For 13 crystals of two elements, the density, volume per atom and minimum direct gap were calculated with r2SCAN+D3(BJ). The calculations were run in GPAW, and the results are collected in the table below.

\begin{tabular}{lrrrr}
\hline
crystal & structure & density (g/cm³) & volume per atom (Å³) & minimum direct gap (eV) \\
\hline
KI & rock salt & 3.2 & 43.1 & 4.68 \\
TeBr2 & rutile & 3.8 & 42.1 & 1.01 \\
BaI2 & P-62m & 5.1 & 42.1 & 3.43 \\
BaBr2 & P-62m & 4.9 & 33.9 & 4.32 \\
BaS2 & Cmce & 3.7 & 30.3 & 2.31 \\
BaCl2 & P-62m & 4.0 & 29.0 & 5.06 \\
InAs & zinc blende & 5.6 & 28.0 & 0.17 \\
SnC & P6\_3/mmc & 4.8 & 22.6 & 1.35 \\
SiSe2 & CdI2 type & 4.8 & 21.4 & 1.48 \\
SO2 & Aea2 & 2.1 & 17.2 & 3.57 \\
SiC & P6\_3/mmc & 2.0 & 16.3 & 2.02 \\
BP & zinc blende & 3.0 & 11.5 & 3.61 \\
PtO2 & CdI2 type & 11.0 & 11.5 & 2.32 \\
\hline
\end{tabular}

The minimum direct gap ranges from 0.17 eV for InAs to 5.06 eV for BaCl2. There is no discernible relation between the density and the minimum direct gap in these data.

A mean minimum direct gap of 3.78 eV is found for the 4 crystals that contain barium. The rest of the table gives a mean of 2.25 eV. The minimum direct gap decreases at every step of the series BaCl2 5.06 eV, BaBr2 4.32 eV, BaI2 3.43 eV.